The values below were calculated, not measured. They cover density and volume per atom for 14 crystals of space group Pm-3m that contain oxygen and were obtained with r2SCAN in GPAW. Mean atomic masses were taken from the formulas and were not a result of the calculations.

<table>
<tr><th>crystal</th><th>mean atomic mass (u)</th><th>density (g/cm³)</th><th>volume per atom (Å³)</th></tr>
<tr><td>Ba3PbO</td><td>127</td><td>6.306</td><td>33.453</td></tr>
<tr><td>Ba3SnO</td><td>109</td><td>5.482</td><td>33.120</td></tr>
<tr><td>Ba3GeO</td><td>100</td><td>5.279</td><td>31.492</td></tr>
<tr><td>Ba3SiO</td><td>91</td><td>4.834</td><td>31.332</td></tr>
<tr><td>K3IO</td><td>52</td><td>2.914</td><td>29.658</td></tr>
<tr><td>Sr3PbO</td><td>97</td><td>5.830</td><td>27.689</td></tr>
<tr><td>Sr3SiO</td><td>61</td><td>3.973</td><td>25.658</td></tr>
<tr><td>Ca3PbO</td><td>69</td><td>5.015</td><td>22.743</td></tr>
<tr><td>Ca3SnO</td><td>51</td><td>3.765</td><td>22.491</td></tr>
<tr><td>NbO</td><td>54</td><td>7.261</td><td>12.454</td></tr>
<tr><td>Mg3CdO4</td><td>31</td><td>4.877</td><td>10.612</td></tr>
<tr><td>Mg3ZnO4</td><td>25</td><td>4.448</td><td>9.441</td></tr>
<tr><td>Mg3CuO4</td><td>25</td><td>4.472</td><td>9.305</td></tr>
<tr><td>MgCu3O4</td><td>35</td><td>6.241</td><td>9.277</td></tr>
</table>

A tendency showed between volume per atom and mean atomic mass: the two mostly rose together. Against this tendency, K3IO had a larger volume per atom than Ca3PbO (29.658 Å³ and 22.743 Å³) but a lower mean atomic mass (52 u and 69 u). The volume per atom ranged from 9.277 Å³ for MgCu3O4 to 33.453 Å³ for Ba3PbO. The series Ba3SiO 31.332 Å³, Ba3GeO 31.492 Å³, Ba3SnO 33.120 Å³, Ba3PbO 33.453 Å³ replaced one element by the next in its group, and each step raised the volume per atom.